Calculated bulk modulus, transverse speed of sound, Poisson's ratio and density of crystals that contain titanium

This table covers 7 crystals that contain titanium. The columns give bulk modulus, transverse speed of sound, Poisson's ratio and density, calculated with MACE-MPA-0 in MACE 0.3.16.

```
crystal	bulk modulus (GPa)	transverse speed of sound (km/s)	Poisson's ratio	density (g/cm³)
Zr3TiPd4Sn4 (P-43m)	111.6	2.4	0.324	7.9
Ti4NiRu5 (P4/mmm)	218.9	3.2	0.316	8.8
MgTiO3 (C2/c)	96.2	3.6	0.315	3.1
Zr2TiWSi4 (Pm)	154.8	3.6	0.256	6.8
SrTi2PbO6 (Cmcm)	174.8	3.6	0.288	6.5
TiAl2Co (P4/mmm)	149.2	4.2	0.266	4.8
HfTi2CN2 (I4mm)	277.2	4.7	0.235	8.2
```

Ti4NiRu5 has the highest density in the table, 8.8 g/cm³. The lowest density belongs to MgTiO3, with 3.1 g/cm³. Sorted by bulk modulus, the crystals show a mostly rising density. A crystal with a higher bulk modulus usually has a higher density. SrTi2PbO6 and Zr3TiPd4Sn4 break the trend. The bulk modulus is higher for SrTi2PbO6 (174.8 GPa) than for Zr3TiPd4Sn4 (111.6 GPa). The density is lower for SrTi2PbO6 (6.5 g/cm³) than for Zr3TiPd4Sn4 (7.9 g/cm³).